The table lists density and band gap for 9 crystals of three elements. All values were calculated at the r2SCAN+rVV10 level with VASP.

| crystal | structure | density (g/cm³) | band gap (eV) |
|---|---|---|---|
| Be2TeSe4 | I4/mmm | 4.7 | 0.0 |
| Ge2SnO3 | Cmmm | 5.5 | 0.0 |
| GeSb2Te4 | I422 | 6.0 | 0.0 |
| NaScTe2 | P4/mmm | 5.0 | 0.0 |
| BaTeH6 | R-3 | 4.0 | 0.3 |
| ScAlH6 | R-3 | 2.2 | 1.6 |
| HgGeCl4 | I-4 | 4.3 | 2.0 |
| CaSiH6 | R-3 | 1.8 | 2.2 |
| YBeCl5 | P4/mmm | 3.0 | 2.5 |

For the 4 entries that contain tellurium, the mean band gap is 0.1 eV. It is 1.7 eV for all other entries. A larger band gap mostly goes with a lower density. One exception: band gap is 2.0 eV for HgGeCl4 and 0.3 eV for BaTeH6, while density is 4.3 g/cm³ for HgGeCl4 and 4.0 g/cm³ for BaTeH6, so the density of HgGeCl4 is higher despite its larger band gap.